**Calculated mean nearest-neighbour distance, formation energy and density of states near the Fermi level of crystals of space group I4/mmm**

With PBEsol in VASP, the mean nearest-neighbour distance, formation energy and density of states near the Fermi level were calculated for 6 crystals of space group I4/mmm. The table collects the results. No calculation is needed for the mean atomic mass, which follows from the formula alone.

| crystal | mean atomic mass (u) | mean nearest-neighbour distance (Å) | formation energy (eV/atom) | DOS within 0.2 eV of the Fermi level (states/eV per atom) |
|---|---|---|---|---|
| Sc3B2N5 | 22.7 | 1.8049 | -0.59 | 0.21 |
| Hf2TiMoN4 | 69.6 | 2.1633 | -1.55 | 0.56 |
| Zr2Ta3N5 | 79.5 | 2.1918 | -1.42 | 0.36 |
| HfV2Co2 | 79.6 | 2.3940 | 0.06 | 0.84 |
| HgGe4S5 | 65.1 | 2.5657 | -0.23 | 0.16 |
| ZrPt8 | 183.5 | 2.7788 | -0.51 | 0.91 |

Across the table, a higher density of states near the Fermi level is mostly found in crystals whose mean atomic mass is higher. For Zr2Ta3N5 and Hf2TiMoN4 the tendency is reversed: mean atomic mass 79.5 u against 69.6 u, density of states near the Fermi level 0.36 states/eV per atom against 0.56 states/eV per atom, so Zr2Ta3N5 has the higher mean atomic mass but the lower density of states near the Fermi level. Similar mean atomic mass (79.5 u for Zr2Ta3N5, 79.6 u for HfV2Co2) goes here with a clearly different density of states near the Fermi level (0.36 states/eV per atom and 0.84 states/eV per atom). Of all entries, ZrPt8 has the highest density of states near the Fermi level (0.91 states/eV per atom) and HgGe4S5 the lowest (0.16 states/eV per atom).